# Table of minimum direct gaps for crystals that contain oxygen

The table lists 8 crystals that contain oxygen together with their minimum direct gaps, as calculated with HSE06@PBE in GPAW. For the geometry, we relied on structures relaxed earlier with PBEsol. The mean atomic mass is given by the formula of each crystal and is not an output of the calculations.

| crystal | structure | mean atomic mass (u) | minimum direct gap (eV) |
|---|---|---|---|
| ZrO2 | P4_2/nmc | 41.1 | 6.2 |
| Na2AlGaO4 | C2/m | 25.8 | 5.8 |
| Cs3TaO8 | I-42m | 59.0 | 5.7 |
| BaZrO3 | I4/mcm | 55.3 | 5.1 |
| YGaO3 | C2/m | 41.3 | 4.7 |
| BaCaSn2O6 | P4/mmm | 51.1 | 3.8 |
| HfWO5 | I4mm | 63.2 | 3.3 |
| Ba4As2O | I4/mmm | 102.2 | 1.3 |

At the top end of the minimum direct gap column is ZrO2 (6.2 eV), and at the bottom end is Ba4As2O (1.3 eV). On the whole, the mean atomic mass goes down as the minimum direct gap goes up, although some crystals may not fit the trend. Cs3TaO8 and YGaO3 go against this. The minimum direct gap of Cs3TaO8 is larger (5.7 eV versus 4.7 eV), but its mean atomic mass, 59.0 u, is higher than the 41.3 u of YGaO3. Splitting the table, we find a mean minimum direct gap of 3.4 eV for the 3 crystals that contain barium and 5.1 eV for the others. The minimum direct gap barely separates Na2AlGaO4 from Cs3TaO8, at 5.8 eV and 5.7 eV, while the mean atomic mass does, at 25.8 u and 59.0 u.